**Films that contain chromium: calculated maximum atomic spin moment, density of states near the Fermi level and work function**

The following values of maximum atomic spin moment, density of states near the Fermi level and work function for 10 films that contain chromium are calculated, not measured. The calculations used PBE as implemented in CP2K. All structures used here had previously been relaxed with PBEsol.

| crystal | crystal structure | film | max. spin moment of an atom (μB) | DOS within 0.2 eV of the Fermi level (states/eV per atom) | work function (eV) |
|---|---|---|---|---|---|
| TaCrO4(010) | Cmmm | 13.1 Å | 2.98 | 0.1 | 5.22 |
| CrCdTe2(010) | R3m | 8.9 Å | 4.18 | 0.3 | 4.59 |
| CrO2(100) | – | 9 Å, O at the surface | 2.47 | 0.4 | 6.11 |
| CrSb(11-20) | NiAs type | 3.9 Å | 3.67 | 0.4 | 5.05 |
| TiCrN2(110) | P4/mmm | 4.2 Å | 2.25 | 0.4 | 3.15 |
| Cr3Te4(110) | C2/m | 3.7 Å | 4.24 | 0.4 | 4.55 |
| CrPtSb2(10-10) | P-3m1 | 7.1 Å | 3.71 | 0.5 | 4.65 |
| Cr3S4(001) | C2/m | 5.2 Å | 1.96 | 0.7 | 5.40 |
| Nb2CrFe(110) | P4/mmm | 8.6 Å | 1.93 | 0.9 | 4.35 |
| TiCrSb2(11-20) | P-3m1 | 4.0 Å | 3.49 | 1.1 | 4.86 |

The work function ranges from 3.15 eV for TiCrN2(110) to 6.11 eV for CrO2(100). No clear trend links the maximum atomic spin moment to the work function among these crystals.